For 8 crystals that contain oxygen, the mean nearest-neighbour distance and minimum direct gap given below were calculated with RPBE+U using the unnamed code.

| crystal | mean nearest-neighbour distance (Å) | minimum direct gap (eV) |
|---|---|---|
| SiGeO4 (Cmmm) | 1.836 | 2.52 |
| TiSiO4 (Cmmm) | 1.853 | 1.62 |
| SnSiO4 (Cmmm) | 1.867 | 1.66 |
| HfSiO4 (Cmmm) | 1.876 | 1.86 |
| TiZn2SnO6 (C2/m) | 1.983 | 2.37 |
| HfTiZn2O6 (C2/m) | 1.985 | 3.00 |
| ZrTiZn2O6 (C2/m) | 1.986 | 2.91 |
| SrCaTi2O6 (Cmmm) | 2.105 | 2.54 |

Mean nearest-neighbour distance and minimum direct gap tend to rise together, a larger mean nearest-neighbour distance mostly going with a larger minimum direct gap. Although the mean nearest-neighbour distance of SnSiO4 is larger than that of SiGeO4 (1.867 Å against 1.836 Å), its minimum direct gap is smaller (1.66 eV against 2.52 eV). The largest mean nearest-neighbour distance, 2.105 Å, belongs to SrCaTi2O6, the smallest, 1.836 Å, to SiGeO4. The mean nearest-neighbour distance of TiZn2SnO6 (1.983 Å) is close to that of HfTiZn2O6 (1.985 Å), while the minimum direct gap is 2.37 eV and 3.00 eV respectively.